For 8 point defects in crystals that contain niobium I computed the change in volume per atom and density of states near the Fermi level using r2SCAN as implemented in the unnamed plane-wave code. The values are collected below.

| crystal | crystal structure | defect | change in volume (%) | DOS within 0.4 eV of the Fermi level (states/eV per atom) |
|---|---|---|---|---|
| Nb5C2N3 | P-6m2 | 20% Ti | -1.6 | 0.43 |
| Nb3Sn | Pm-3n | Ge-doped, cell of 32 atoms | -1.1 | 1.07 |
| Hf5NbC6 | P-3m1 | W-doped, cell of 48 atoms | -0.4 | 0.19 |
| NbN | WC type | Y-doped, cell of 36 atoms | 1.5 | 0.26 |
| NbO | Pm-3m | B-doped, cell of 24 atoms | 1.7 | 0.29 |
| Nb2N | P-31m | Bi-doped, cell of 27 atoms | 2.4 | 0.44 |
| Ta3Nb5N8 | Pm | Bi-doped, cell of 32 atoms | 2.9 | 0.20 |
| Nb | bcc | 6.25% Ba | 3.9 | 1.25 |

In this set the change in volume per atom is smallest for Nb5C2N3 with 20% Ti (-1.6 %) and largest for Nb with 6.25% Ba (3.9 %). I see no clear relation between the change in volume per atom and the density of states near the Fermi level in this table.